The following 10 crystals that contain phosphorus are shown with maximum atomic spin moments. The calculations used LAK and were run in VASP 6.6.1. The crystal structures used here were relaxed beforehand with PBEsol. The mean atomic mass is fixed by the formula. It is not an output of the calculations.

```
crystal   structure  mean atomic mass (u)  max. spin moment of an atom (μB)
ErP2         P6/mmm                    76                             2.707
MnSnPN         P3m1                    55                             3.165
CrGaP         P-62m                    51                             1.884
Fe4P          Pm-3m                    51                             3.435
BaMoP2O8       C2/m                    35                             1.787
FePO3           R3m                    27                             4.063
LiFePO4        Pnma                    23                             3.677
LiMnPO4       P-42c                    22                             4.498
LiMnPO4         I-4                    22                             4.505
LiMnPO4     P-42_1m                    22                             4.519
```

The maximum atomic spin moment ranges from 1.787 μB for BaMoP2O8 to 4.519 μB for LiMnPO4 (P-42_1m). Most pairs of crystals follow one pattern. The one with the higher mean atomic mass has the smaller maximum atomic spin moment. Compare MnSnPN and BaMoP2O8. The mean atomic mass is higher for MnSnPN (55 u) than for BaMoP2O8 (35 u). The maximum atomic spin moment is larger for MnSnPN (3.165 μB) than for BaMoP2O8 (1.787 μB). The table can be split by whether the crystals contain lithium. The 4 that do have a mean maximum atomic spin moment of 4.300 μB. The others have a mean of 2.840 μB.